Computed maximum shift of a host atom, density of states near the Fermi level, outward shift of the neighbours and defect formation energy of point defects in crystals that contain scandium

Calculations with VASP at the PBE level supply the maximum shift of a host atom, density of states near the Fermi level, outward shift of the neighbours and defect formation energy of the 10 point defects in crystals that contain scandium assembled in the table.

| crystal | crystal structure | defect | max. shift of a host atom (Å) | DOS within 0.4 eV of the Fermi level (states/eV per atom) | mean outward shift of neighbours (Å) | defect formation energy (eV) |
|---|---|---|---|---|---|---|
| ScTaN2 | P6_3/mmc | N vacancy, cell of 31 atoms | 0.037 | 0.168 | 0.03 | 3.96 |
| ScAs | rock salt | Sc vacancy, cell of 31 atoms | 0.029 | 0.254 | -0.01 | 5.06 |
| ScSb | rock salt | Sc vacancy, cell of 31 atoms | 0.043 | 0.300 | -0.04 | 1.56 |
| LaScH4 | R-3m | La vacancy, cell of 23 atoms | 0.259 | 0.314 | 0.11 | 2.88 |
| Sc2Pt3Si2 | Pbam | Pt vacancy (4-fold site), cell of 27 atoms | 0.121 | 0.339 | -0.12 | 2.78 |
| ScVSi2S2 | P4mm | V vacancy, cell of 23 atoms | 0.120 | 0.356 | 0.03 | 2.03 |
| ScNbH2 | Pmmm | Nb vacancy, cell of 31 atoms | 0.205 | 0.479 | -0.12 | 2.13 |
| ScNi2Si2 | I4/mmm | Si-on-Ni antisite, cell of 25 atoms | 0.122 | 0.519 | 0.12 | 1.16 |
| Sc2In | P6_3/mmc | Sc vacancy (14-fold site), cell of 35 atoms | 0.397 | 1.096 | -0.03 | 1.28 |
| Ba6NaSc | P-6m2 | Na-on-Ba antisite (site 1 of 2), cell of 24 atoms | 0.243 | 1.814 | -0.04 | 0.04 |

The Sc vacancy in ScAs has the smallest maximum shift of a host atom in the table, 0.029 Å, whereas that of the Sc vacancy in Sc2In, 0.397 Å, is the largest. On the whole, the maximum shift of a host atom and the density of states near the Fermi level rise together: where the maximum shift of a host atom is larger, the density of states near the Fermi level is usually higher too. One pair that goes against it is the La vacancy in LaScH4 and the Si-on-Ni antisite in ScNi2Si2. Although the La vacancy in LaScH4 has the larger maximum shift of a host atom, 0.259 Å compared with 0.122 Å, its density of states near the Fermi level of 0.314 states/eV per atom is lower than the 0.519 states/eV per atom of the Si-on-Ni antisite in ScNi2Si2. The defects are neutral, and their energies refer to atoms exchanged with the pure elements.